### Calculated minimum direct gap and ionisation energy of films that contain thallium

Here is what I got for 9 films that contain thallium. The table lists their minimum direct gap and ionisation energy, all calculated with HSE06@PBE in GPAW 26.7.0. The structures were relaxed beforehand with PBEsol, not with the method used for these values.

```
crystal         crystal structure                     film  minimum direct gap (eV)  ionisation energy (eV)
YTlBr4(010)                  Cmmm                    5.2 Å                    4.662                     7.1
TlI(110)                        –  15 Å, Tl at the surface                    2.230                     5.7
NaTlF2(11-20)                R-3m                    7.0 Å                    4.119                     6.1
TlBr(110)               rock salt                   13.9 Å                    3.077                     5.8
KTlBr2(11-20)               P-3m1                    9.0 Å                    4.056                     6.1
BaTlSiH(11-20)               P3m1                    9.0 Å                    1.054                     4.0
InTlI2(010)                     –  12 Å, Tl at the surface                    1.974                     4.4
RbTlO(100)                 P4/nmm                    7.6 Å                    2.097                     4.1
TlBiTe2(11-20)               R-3m                    9.0 Å                    1.324                     4.7
```

In general, the minimum direct gap and the ionisation energy go up together here. Where the minimum direct gap is larger, the ionisation energy tends to be higher too. I'd point to RbTlO(100) and TlBiTe2(11-20) as one exception. The minimum direct gap is 2.097 eV for RbTlO(100) and 1.324 eV for TlBiTe2(11-20), while the ionisation energy is 4.1 eV for RbTlO(100) and 4.7 eV for TlBiTe2(11-20), so the ionisation energy of RbTlO(100) is lower despite its larger minimum direct gap.

I get the largest minimum direct gap for YTlBr4(010), 4.662 eV, and the smallest minimum direct gap for BaTlSiH(11-20), 1.054 eV. The mean minimum direct gap is 3.932 eV among the 3 crystals that contain bromine, against 2.133 eV among those that don't.